### Maximum atomic spin moment and degree of spin polarisation near the Fermi level of crystals of space group P4/mmm that contain oxygen

Here are the calculated maximum atomic spin moment and degree of spin polarisation near the Fermi level of 9 crystals of space group P4/mmm that contain oxygen. Method: LDA, run in VASP. Geometries were taken from an earlier relaxation with PBE.

| crystal | max. spin moment of an atom (μB) | degree of spin polarisation (%) |
|---|---|---|
| Ba2VSbO6 | 1.12 | 68.37 |
| RuSnPb2O6 | 0.70 | 10.85 |
| TiMnPb2O6 | 2.66 | 96.58 |
| Mn6Cu2CO | 2.87 | 21.47 |
| TiVPb2O6 | 0.61 | 43.85 |
| Sr2NbFeO6 | 2.85 | 42.72 |
| La2TiFeO6 | 2.41 | 41.56 |
| SrCaRu2O6 | 0.86 | 14.47 |
| TiCrPb2O6 | 1.84 | 95.36 |

The degree of spin polarisation near the Fermi level and the maximum atomic spin moment show no clear relation in this table. Across the table, the maximum atomic spin moment ranges from 0.61 μB for TiVPb2O6 to 2.87 μB for Mn6Cu2CO.